Volume per atom and density of crystals of space group P4/mmm that contain selenium

Here we have calculated the volume per atom and density for 10 crystals of space group P4/mmm that contain selenium, using PBE as the method and VASP as the program, and collected the results in a table. The values of mean atomic mass are not outcomes of the calculations but follow from the formula of each crystal.

| crystal | volume per atom (Å³) | mean atomic mass (u) | density (g/cm³) |
|---|---|---|---|
| Nb2SnSe | 37.36 | 96 | 4.26 |
| GaBiTe2Se | 33.94 | 123 | 6.00 |
| PbSe2 | 32.38 | 122 | 6.24 |
| Ga2GeSe2 | 31.78 | 74 | 3.87 |
| ScInTeSe | 26.41 | 92 | 5.76 |
| Na4SeS | 25.22 | 34 | 2.23 |
| HfTeSe5 | 24.16 | 100 | 6.88 |
| BeSe4 | 23.16 | 65 | 4.66 |
| InBSe2 | 20.50 | 71 | 5.74 |
| Ti2SeS | 17.66 | 52 | 4.86 |

- If we sort the table by density, HfTeSe5 comes out on top with 6.88 g/cm³, and Na4SeS sits at the bottom with 2.23 g/cm³.
- As a rule of thumb for this table, a higher density mostly comes with a higher mean atomic mass, even if not every pair of crystals follows it.
- Not every pair follows the trend, however. InBSe2 has a higher density than Nb2SnSe, with 5.74 g/cm³ compared with 4.26 g/cm³, but its mean atomic mass of 71 u is lower than the 96 u of Nb2SnSe.
- It may seem surprising that Nb2SnSe is less dense than InBSe2 when its atoms are heavier. The reason is that its volume per atom, 37.36 Å³, is larger than that of InBSe2, 20.50 Å³. Because density is the mean atomic mass divided by this volume, the larger volume lowers the density.
- It can also help to split the table into groups. The 3 crystals that contain tellurium have a mean density of 6.21 g/cm³, while the rest have a mean of 4.55 g/cm³.

With PBE, the calculated volumes are usually a bit larger than the measured ones, and the densities are therefore slightly low.